# Computed density and maximum zone-centre phonon frequency without LO shift for a set of crystals of space group C2/m

We calculated the density and maximum zone-centre phonon frequency without LO shift of 8 crystals of space group C2/m with PBE in VASP. The results are collected in the table below.

```
crystal    density (g/cm³)  max. phonon at Γ, no LO shift (cm⁻¹)
In3Sn2               6.964                                    98
Mg4ZnSe5             4.497                                   262
Nb3Al8               4.607                                   344
WMoSi4               7.962                                   427
YSc4N5               4.613                                   600
Sc5AlN6              4.201                                   656
Al3InN4              5.414                                   698
Mg4HfSiO8            4.675                                   717
```

There is no clear trend linking the density to the maximum zone-centre phonon frequency without LO shift in this set of crystals.